Calculated density, band gap and mean nearest-neighbour distance for crystals of space group I-4

Each row of the table is one of 11 crystals of space group I-4, and the columns give the density, band gap and mean nearest-neighbour distance. All values come from calculations with PBE+D3(BJ), run in CP2K.

```
crystal     density (g/cm³)  band gap (eV)  mean nearest-neighbour distance (Å)
CdAu2SiSe4             7.00            0.0                                 2.43
Ag2HgGeS4              5.55            0.4                                 2.36
CdAg2SiSe4             5.47            0.6                                 2.43
In2CdSe4               5.45            0.9                                 2.63
CdCu2SiSe4             5.39            0.4                                 2.39
In5As4P                5.32            0.0                                 2.61
GeSnSe4                4.95            1.1                                 2.43
MgCdGe2As4             4.80            0.2                                 2.50
BAsO4                  3.61            4.2                                 1.52
SnSiO4                 3.38            3.3                                 1.69
CsP4F13                2.62            4.7                                 1.76
```

Looking at the band gap and the density side by side, one tends to fall as the other rises. In2CdSe4 and MgCdGe2As4 go against this tendency. The band gap of In2CdSe4 (0.9 eV) is larger than that of MgCdGe2As4 (0.2 eV), yet its density (5.45 g/cm³) is higher than the density of MgCdGe2As4 (4.80 g/cm³). Averaged over the 5 crystals that contain selenium, the density is 5.65 g/cm³. For the remaining crystals the mean is 4.21 g/cm³.

Some of these crystals exist only on paper, and calculations of this kind do not show which of them can be made.